**Results for crystals of space group P-3m1 that contain tungsten: minimum optical phonon frequency and lattice parameter a**

The minimum optical phonon frequency and lattice parameter a of 7 crystals of space group P-3m1 that contain tungsten were computed in LAMMPS at the EAM level and are listed here.

```
crystal	min. optical phonon at Γ (cm⁻¹)	a (Å)
Ti4W5	102.39	4.5494
TaW2	112.37	4.5369
WMo2	158.52	4.4717
Ta4W5	88.63	4.5523
Ta2W	98.50	4.6052
Co2NiW3	106.76	4.3476
W2Mo	142.55	4.4805
```

Where the minimum optical phonon frequency is higher, the lattice parameter a is usually smaller. The tendency fails for W2Mo and Co2NiW3. Although W2Mo has the higher minimum optical phonon frequency, 142.55 cm⁻¹ against 106.76 cm⁻¹, its lattice parameter a of 4.4805 Å is larger than the 4.3476 Å of Co2NiW3.